**Table of ionisation energy, electron affinity and band gap for films that contain aluminium**

We ran HSE06@PBE calculations in GPAW for 16 films that contain aluminium. The table shows the resulting ionisation energy, electron affinity and band gap. Before these calculations, all structures had been relaxed with PBEsol.

| crystal | crystal structure | film | ionisation energy (eV) | electron affinity (eV) | band gap (eV) |
|---|---|---|---|---|---|
| AlIn2As3(100) | I-4m2 | 6.3 Å | 5.331 | 4.5 | 0.83 |
| AlGa2P2N(100) | Imm2 | 7.2 Å | 5.582 | 4.3 | 1.29 |
| Al3BiAs2(100) | I-4m2 | 10.4 Å | 4.848 | 4.2 | 0.65 |
| AlGaInN3(001) | P2_1 | 14.7 Å | 6.976 | 4.2 | 2.82 |
| AlGa2SbP2(11-20) | – | 8 Å, Sb at the surface | 5.351 | 3.9 | 1.47 |
| Al3GaS6(010) | Cm | 5.4 Å | 6.632 | 3.8 | 2.87 |
| AlGaInAs3(11-20) | P3m1 | 8.2 Å | 5.466 | 3.8 | 1.71 |
| AlGaInSb3(010) | Imm2 | 8.9 Å | 4.887 | 3.7 | 1.14 |
| AlAsN2O(010) | Cc | 8.7 Å | 7.286 | 3.7 | 3.56 |
| Al3In3SbAs3P2(10-10) | P31m | 12.4 Å | 5.431 | 3.7 | 1.73 |
| GaAlP2(100) | Pmn2_1 | 7.7 Å | 6.162 | 3.6 | 2.60 |
| AlAuAsBr(010) | Cc | 22.8 Å | 5.557 | 3.3 | 2.27 |
| GaAlN2(100) | Pmn2_1 | 6.3 Å | 6.767 | 3.2 | 3.60 |
| AlN(110) | zinc blende | 13.9 Å | 6.585 | 2.6 | 4.00 |
| Li3Al3Cl2F10(110) | – | 9 Å, Cl at the surface | 9.243 | 2.5 | 6.78 |
| AlBiO3(11-20) | R3c | 5.4 Å | 5.667 | 1.9 | 3.79 |

Where the ionisation energy is higher, the band gap is usually larger too. AlGaInN3(001) breaks the pattern when set beside AlBiO3(11-20). Its ionisation energy is higher (6.976 eV against 5.667 eV). Its band gap, however, is smaller (2.82 eV against 3.79 eV). The mean ionisation energy is 5.223 eV for the 3 crystals that contain antimony. It is 6.316 eV for all other entries.